### Formation energies of crystals of space group Pm that contain phosphorus

This table contains calculated values of the formation energies for 7 crystals of space group Pm that contain phosphorus. The calculations were made with PBE in CP2K. Mean atomic masses are taken from the chemical formula and are not results of the calculations.

```
crystal      mean atomic mass (u)  formation energy (eV/atom)
Ge3P2N2                     43.98                        0.21
Ga2B2Sb2AsP                 63.81                        0.17
GaIn5SbAs4P                 91.35                       -0.19
Ga4Sb2AsP                   78.54                       -0.24
Ga4In2As5P                  76.18                       -0.31
Ga8As7P                     69.58                       -0.35
Ta2NbPO10                   46.13                       -2.41
```

No clear relation between the mean atomic mass and the formation energy is seen in this table. The highest formation energy in the table is found for Ge3P2N2 (0.21 eV/atom), the lowest for Ta2NbPO10 (-2.41 eV/atom).